# Young's modulus, formation energy, longitudinal speed of sound and minimum optical phonon frequency computed for a set of crystals of space group P2

We report the Young's modulus, formation energy, longitudinal speed of sound and minimum optical phonon frequency of 15 crystals of space group P2. All values were computed with PET-OMAD-S in UPET.

| crystal | Young's modulus (GPa) | formation energy (eV/atom) | longitudinal speed of sound (km/s) | min. optical phonon at Γ (cm⁻¹) |
|---|---|---|---|---|
| In7Cu2Ag2Au | 27.1 | −0.02 | 3.0 | 22.55 |
| ZnHg5SeS5 | 46.5 | −0.29 | 3.3 | 19.81 |
| Mg5ZnSeS5 | 48.8 | −1.28 | 5.5 | 75.53 |
| Zr3WSi5Ge3 | 230.6 | −0.51 | 6.1 | 82.87 |
| Hf3WSi5Ge3 | 240.5 | −0.46 | 5.4 | 83.87 |
| ZrTiTaSi6 | 241.2 | −0.61 | 6.7 | 108.72 |
| Ti3WSi5Ge3 | 259.4 | −0.51 | 6.6 | 101.75 |
| ZrTaNbSi6 | 262.8 | −0.62 | 6.7 | 117.59 |
| ZrTiWSi6 | 266.0 | −0.56 | 6.9 | 126.97 |
| ZrTaVSi6 | 267.2 | −0.56 | 6.9 | 122.12 |
| ZrTaMoSi6 | 276.1 | −0.58 | 6.8 | 126.30 |
| HfTiWSi6 | 277.3 | −0.55 | 6.5 | 113.22 |
| ZrTaWSi6 | 286.9 | −0.52 | 6.4 | 119.80 |
| TiNbWSi6 | 297.5 | −0.58 | 7.1 | 139.81 |
| TiVWSi6 | 309.4 | −0.56 | 7.4 | 143.41 |

The minimum optical phonon frequency reaches its maximum of 143.41 cm⁻¹ for TiVWSi6. Its minimum, 19.81 cm⁻¹, belongs to ZnHg5SeS5. In most cases, the crystals with a higher minimum optical phonon frequency also have a higher longitudinal speed of sound. Compare ZrTaWSi6 with ZrTiTaSi6. The minimum optical phonon frequency is higher for ZrTaWSi6 (119.80 cm⁻¹ against 108.72 cm⁻¹). The longitudinal speed of sound is lower for ZrTaWSi6 (6.4 km/s against 6.7 km/s). The 12 crystals that contain silicon have a mean minimum optical phonon frequency of 115.54 cm⁻¹. The remaining crystals average 39.30 cm⁻¹. The minimum optical phonon frequency varies without a steady direction in Ti3WSi5Ge3 101.75 cm⁻¹, Zr3WSi5Ge3 82.87 cm⁻¹, Hf3WSi5Ge3 83.87 cm⁻¹, where one element goes down its group.

These calculations do not show whether all of these crystals can be made. Some exist only on paper.